**Crystals of three elements compared by density, degree of spin polarisation near the Fermi level and maximum atomic spin moment**

Here we look at 7 crystals of three elements. For each one, the table gives the density, degree of spin polarisation near the Fermi level and maximum atomic spin moment, calculated with PBE using VASP 6.6.1.

<table>
<tr><th>crystal</th><th>structure</th><th>density (g/cm³)</th><th>degree of spin polarisation (%)</th><th>max. spin moment of an atom (μB)</th></tr>
<tr><td>FeNi2Ge</td><td>P4/mmm</td><td>8.70</td><td>51</td><td>2.2</td></tr>
<tr><td>FeMoB2</td><td>I4_1md</td><td>7.68</td><td>27</td><td>1.7</td></tr>
<tr><td>FeNi2Pt</td><td>Pmmm</td><td>12.25</td><td>61</td><td>2.9</td></tr>
<tr><td>InCo2Ni</td><td>I4/mmm</td><td>9.17</td><td>74</td><td>1.5</td></tr>
<tr><td>CrMoSe6</td><td>Fm-3m</td><td>4.46</td><td>25</td><td>2.0</td></tr>
<tr><td>Fe2PdPt</td><td>I4/mmm</td><td>12.33</td><td>50</td><td>3.0</td></tr>
<tr><td>FePtSe2</td><td>P-3m1</td><td>9.42</td><td>53</td><td>2.8</td></tr>
</table>

As a general tendency, the density is higher where the maximum atomic spin moment is larger. CrMoSe6 and InCo2Ni go against this. With 2.0 μB, CrMoSe6 has the larger maximum atomic spin moment (for InCo2Ni it is 1.5 μB), but the density of CrMoSe6, 4.46 g/cm³, is lower than that of InCo2Ni, 9.17 g/cm³. If you take only the 3 crystals that contain platinum, their density averages 11.33 g/cm³, compared with 7.50 g/cm³ for the rest. Keep in mind that PBE usually gives volumes slightly larger than measured, and so densities slightly too low.